Comparing density of states near the Fermi level and work function across films that contain silicon

To get a feel for how such data can be read, we start from a table of 6 films that contain silicon. Their density of states near the Fermi level and work function were calculated with r2SCAN in VASP 6.6.1. The structures used here were not relaxed with the same method but had been relaxed beforehand with PBEsol.

```
crystal         crystal structure    film  DOS within 0.2 eV of the Fermi level (states/eV per atom)  work function (eV)
NiPtSi2(100)               Pmn2_1  10.5 Å                                                       0.33                 5.0
NiSi(001)                   P2_13   6.7 Å                                                       0.36                 4.7
VWSi4(010)                   Cmmm  15.6 Å                                                       0.50                 4.4
TaSi2(0001)                P6_422   4.4 Å                                                       0.54                 4.3
YNi2Si2(100)               I4/mmm   5.9 Å                                                       0.56                 4.2
LaNi2SiGe(110)               I4mm   6.2 Å                                                       0.58                 3.8
```

Of all the crystals listed, NiPtSi2(100) has the largest work function (5.0 eV) and LaNi2SiGe(110) the smallest (3.8 eV). The order of the crystals by work function is exactly the order by density of states near the Fermi level turned around, from the first entry to the last.